Outward shift of the neighbours and maximum shift of a host atom of point defects in crystals that contain selenium

The table holds 11 point defects in crystals that contain selenium. It lists their outward shift of the neighbours and maximum shift of a host atom. UPET was used to compute these with PET-OMat-S.

| crystal | crystal structure | defect | mean outward shift of neighbours (Å) | max. shift of a host atom (Å) |
|---|---|---|---|---|
| Cd2Hg2SeS3 | R3m | Se vacancy, cell of 31 atoms | −0.263 | 1.83 |
| Pb4SeS3 | Pm-3m | Se vacancy, cell of 31 atoms | −0.103 | 0.10 |
| GeSb2Se4 | R-3m | Ge-on-Se antisite (next to 3 Ge and 3 Se), cell of 28 atoms | −0.100 | 0.47 |
| WSeS | – | S vacancy (site 2 of 3), sheet, cell of 26 atoms | −0.007 | 0.07 |
| HgCdSe2 | P3m1 | Hg-on-Cd antisite, cell of 36 atoms | 0.020 | 0.02 |
| PdSe2 | Pa-3 | Se vacancy, cell of 23 atoms | 0.039 | 0.14 |
| Cd6Te2SeS3 | P3m1 | S vacancy (site 1 of 3), cell of 35 atoms | 0.050 | 0.85 |
| PtTeSe | P3m1 | Se vacancy, cell of 26 atoms | 0.061 | 0.09 |
| Sn2SeS3 | Ima2 | S vacancy (site 2 of 2), cell of 23 atoms | 0.111 | 0.45 |
| Sn3Se5S | – | Se vacancy (site 2 of 5), sheet, cell of 26 atoms | 0.283 | 0.29 |
| Sc2Te2Se | – | Se vacancy, sheet, cell of 34 atoms | 0.346 | 0.35 |

In this table, the maximum shift of a host atom and the outward shift of the neighbours show no clear relation. The largest maximum shift of a host atom belongs to the Se vacancy in Cd2Hg2SeS3, with 1.83 Å. The smallest belongs to the Hg-on-Cd antisite in HgCdSe2, with 0.02 Å.